Table: density and volume per atom of crystals that contain tin

We look at 14 crystals that contain tin. Their density and volume per atom were calculated with LDA. The code was VASP. The mean atomic mass is not a calculated result. It follows from the formula.

| crystal | structure | density (g/cm³) | mean atomic mass (u) | volume per atom (Å³) |
|---|---|---|---|---|
| SiSnC3 | R3m | 5.3 | 37 | 11.5 |
| TiSn3O8 | C222 | 5.7 | 44 | 12.9 |
| Ca2HfSnO6 | P2_1/c | 6.5 | 47 | 12.1 |
| K2SnAs2S6 | P-3 | 3.4 | 49 | 24.2 |
| SiSn3S8 | R-3m | 4.2 | 53 | 21.3 |
| NbSn3S8 | P-3m1 | 4.6 | 59 | 21.3 |
| TaInSn2O6 | P4/mmm | 7.9 | 63 | 13.3 |
| SiSn | I-4m2 | 5.8 | 73 | 20.9 |
| SnPbO3 | cubic perovskite | 9.4 | 75 | 13.2 |
| SnP | R-3m | 4.9 | 75 | 25.6 |
| SiGe4Sn3 | P-43m | 5.4 | 84 | 25.9 |
| Hf3SnSe8 | C2/m | 7.4 | 107 | 24.0 |
| MgSn2I6 | P-31m | 5.2 | 114 | 36.4 |
| BaSn | Cmcm | 5.7 | 128 | 37.0 |

As a rule, a higher mean atomic mass comes with a larger volume per atom. The rule is not strict. The tendency does not hold for SnPbO3 and K2SnAs2S6. The mean atomic mass is 75 u for SnPbO3 and 49 u for K2SnAs2S6. The volume per atom is 13.2 Å³ for SnPbO3 and 24.2 Å³ for K2SnAs2S6, so smaller for SnPbO3. The largest volume per atom in the table belongs to BaSn. The smallest belongs to SiSnC3. 4 crystals here contain oxygen. Their mean volume per atom is 12.9 Å³. For the others, it is 24.8 Å³. The volumes here come from LDA. They are usually slightly too small, so the densities are slightly too high.